The following table gives band gap and volume per atom for 10 crystals that contain barium. Each value is a calculated one. The method is PBEsol, and the program is VASP.

```
crystal                 band gap (eV)  volume per atom (Å³)
Ba2CaNb4PbO12 (I4/mmm)           0.00                13.188
BaCaZr2O6 (Cmmm)                 3.10                14.015
BaSrLi2P2 (Imm2)                 1.05                23.172
BaSrHf2Pt4Bi4 (R3m)              0.00                26.068
BaSrHf2Ag4Bi4 (R3m)              0.00                27.941
BaCaIN (Pmm2)                    0.00                32.462
BaTl2 (P6_3/mmc)                 0.00                32.963
BaPTe3 (P2_1/c)                  0.96                33.412
BaCa2Sb2 (P-3m1)                 1.09                37.627
Ba3SbP (Pmm2)                    0.24                46.195
```

In this set, the volume per atom does not follow the band gap in any clear way.